Data on band gaps for crystals that contain tellurium

For 9 crystals that contain tellurium, the band gaps were calculated with LDA using FLEUR and are given below. The structures used here were obtained from an earlier relaxation with PBEsol. The mean atomic mass is not a calculated result but follows from the chemical formula.

| crystal | structure | mean atomic mass (u) | band gap (eV) |
|---|---|---|---|
| Sr4Te3S | Pm-3m | 96 | 1.7 |
| ZnCdTe2 | P3m1 | 108 | 0.6 |
| Cd6Te5Se | Cm | 116 | 0.4 |
| Cd4Te2SeS | Cm | 102 | 0.3 |
| CdTe2 | Pa-3 | 123 | 0.3 |
| Cd4Te3Se | R3m | 114 | 0.2 |
| ScTlTe2 | P4/mmm | 126 | 0.0 |
| CuSbTe2 | P3m1 | 110 | 0.0 |
| GeBi2Te2Se2 | R-3m | 129 | 0.0 |

Crystals with a larger band gap tend to have a lower mean atomic mass. CdTe2 departs from this trend: its band gap of 0.3 eV exceeds the 0.0 eV of CuSbTe2, yet its mean atomic mass of 123 u is higher than the 110 u of CuSbTe2.